The table below lists the densities of states near the Fermi level of 8 crystals of space group C2/m, calculated with PBEsol in GPAW 26.7.0. Unlike the other columns, the mean atomic mass is determined by the formula alone and is not a result of the calculations.

```
crystal,DOS within 0.2 eV of the Fermi level (states/eV per atom),mean atomic mass (u)
Fe5Ni2,1.087,56.66
InCo2Sb,0.751,88.61
Hf4ZnPt,0.631,162.40
HfRu3N4,0.616,67.22
NiCu6,0.432,62.85
Sr2TaRuO6,0.349,55.33
AlFeBi2O6,0.289,59.68
TaWSi4,0.239,79.52
```

No clear relation between the mean atomic mass and the density of states near the Fermi level is apparent in these data. Among the crystals considered, Fe5Ni2 has the highest density of states near the Fermi level (1.087 states/eV per atom) and TaWSi4 the lowest (0.239 states/eV per atom).